# Computed surface energy, ionisation energy, minimum direct gap and mean nearest-neighbour distance of selected films with (001) faces

Calculations with PBE in VASP supplied the surface energy, ionisation energy, minimum direct gap and mean nearest-neighbour distance shown below for 14 films with (001) faces.

| crystal | crystal structure | film | surface energy (J/m²) | ionisation energy (eV) | minimum direct gap (eV) | mean nearest-neighbour distance (Å) |
|---|---|---|---|---|---|---|
| CaZnF4(001) | I4_1/a | 11.2 Å | 0.400 | 8.309 | 4.9 | 2.009 |
| MgF2(001) | rutile | 6.2 Å | 0.878 | 8.298 | 6.2 | 1.913 |
| ZnSnO3(001) | C2/m | 23.0 Å | 0.775 | 7.699 | 1.6 | 1.998 |
| HfO2(001) | Pnma | 6.5 Å | 0.756 | 7.431 | 4.0 | 2.040 |
| AlGaO3(001) | C2/m | 5.6 Å | 1.783 | 7.048 | 2.0 | 1.888 |
| ScTaO4(001) | P2/c | 10.3 Å | 1.246 | 6.698 | 3.3 | 1.942 |
| TiO2(001) | Pbcn | 7.4 Å | 1.121 | 6.632 | 2.1 | 1.857 |
| NbInO4(001) | P2/c | 7.8 Å | 1.127 | 6.555 | 2.5 | 1.942 |
| NaTaO3(001) | Pnma | 5.5 Å | 0.851 | 6.048 | 3.5 | 1.978 |
| BaAg2SnSe4(001) | I222 | 12.9 Å | 0.200 | 4.832 | 0.6 | 2.667 |
| Pb3Se2S(001) | Immm | 19.6 Å | 0.349 | 4.508 | 0.3 | 2.964 |
| Ba2PbO4(001) | I4/mmm | 20.1 Å | 0.525 | 3.983 | 1.3 | 2.329 |
| YN(001) | rock salt | 22.1 Å | 0.991 | 3.243 | 0.2 | 2.407 |
| SrCaSi(001) | Pnma | 9.1 Å | 0.615 | 2.489 | 0.3 | 3.038 |

At one end of the range stands SrCaSi(001), with a mean nearest-neighbour distance of 3.038 Å. At the other stands TiO2(001), with 1.857 Å. Crystals with a larger mean nearest-neighbour distance tend to have a lower surface energy, although the relation is not strict. The tendency does not hold for YN(001) and CaZnF4(001). With a mean nearest-neighbour distance of 2.407 Å, YN(001) exceeds CaZnF4(001) (2.009 Å), while its surface energy of 0.991 J/m² is higher than the 0.400 J/m² of CaZnF4(001). A further exception is found in ScTaO4(001) and TiO2(001). Although the mean nearest-neighbour distance of ScTaO4(001) is larger, at 1.942 Å compared with 1.857 Å, its surface energy (1.246 J/m²) is higher than that of TiO2(001) (1.121 J/m²).